### The mean nearest-neighbour distance and minimum direct gap of crystals that contain oxygen

Calculations with r2SCAN+rVV10 in the unnamed plane-wave code give the mean nearest-neighbour distance and minimum direct gap of the 10 crystals that contain oxygen listed below.

\begin{tabular}{lrrr}
\hline
crystal & structure & mean nearest-neighbour distance (Å) & minimum direct gap (eV) \\
\hline
InHO2 & Pmn2\_1 & 1.429 & 2.578 \\
ZrO2 & P2\_1/c & 2.088 & 4.205 \\
CO2 & Pnma & 1.161 & 7.344 \\
Li2BiAsO6 & R3 & 1.910 & 2.314 \\
NbAlO4 & Pbcn & 1.880 & 3.317 \\
MgSnO2 & P2\_1/m & 2.025 & 2.647 \\
LiH3CO3 & Pna2\_1 & 1.198 & 5.870 \\
LuVO4 & I4\_1/amd & 1.792 & 3.318 \\
HfTiO4 & Pmmn & 1.973 & 2.701 \\
MgHfO3 & R3c & 2.030 & 5.895 \\
\hline
\end{tabular}

Knowing the mean nearest-neighbour distance of a crystal here says little about its minimum direct gap. Nearly the same mean nearest-neighbour distance does not mean the same minimum direct gap, as MgSnO2 (2.025 Å, 2.647 eV) and MgHfO3 (2.030 Å, 5.895 eV) show. The mean nearest-neighbour distance ranges from 1.161 Å for CO2 to 2.088 Å for ZrO2.